For 10 point defects in crystals that contain arsenic, the distance to the site's neighbours and change in volume per atom were calculated with PET-OMat-S, using UPET 0.3.1. The values are given in the table below.

| crystal | crystal structure | defect | mean distance to neighbours (Å) | change in volume (%) |
|---|---|---|---|---|
| In4As3P | Pmm2 | 16.7% Te | 2.930 | 4.2 |
| GaInAsP | P3m1 | 25% Sn | 2.739 | 2.9 |
| Na2LiGaAs2 | Cmce | Ge-doped, cell of 24 atoms | 2.656 | 0.6 |
| AlGa3InAs5 | R3m | Cd-doped, cell of 30 atoms | 2.637 | 1.2 |
| Ga8As7P | Pm | 6.25% Sn | 2.622 | 2.0 |
| TaNbAs2 | Imm2 | 11.1% Ti, +0.5% biaxial strain in the (001) plane | 2.606 | 0.0 |
| AlGaSbAs | Pm | 12.5% Ge | 2.596 | 0.3 |
| Al5InAs3P3 | Cm | 16.7% Si | 2.455 | 0.1 |
| Al4GaAs5 | R3m | Ge-doped, cell of 30 atoms | 2.452 | 0.4 |
| Al4AsP3 | I-42m | C-doped, −0.5% biaxial strain in the (001) plane, cell of 32 atoms | 2.024 | -2.6 |

Crystals with a larger change in volume per atom mostly have a larger distance to the site's neighbours as well. An exception is found in Ge-doped Al4GaAs5 and TaNbAs2 with 11.1% Ti: Ge-doped Al4GaAs5 has the larger change in volume per atom of the two (0.4 % against 0.0 %), yet its distance to the site's neighbours is smaller than that of TaNbAs2 with 11.1% Ti (2.452 Å against 2.606 Å). Another deviation is observed for Ga8As7P with 6.25% Sn relative to Ge-doped Na2LiGaAs2. The change in volume per atom of Ga8As7P with 6.25% Sn is larger (2.0 % versus 0.6 %), whereas the distance to the site's neighbours of Ga8As7P with 6.25% Sn, at 2.622 Å, is smaller than that of Ge-doped Na2LiGaAs2, at 2.656 Å.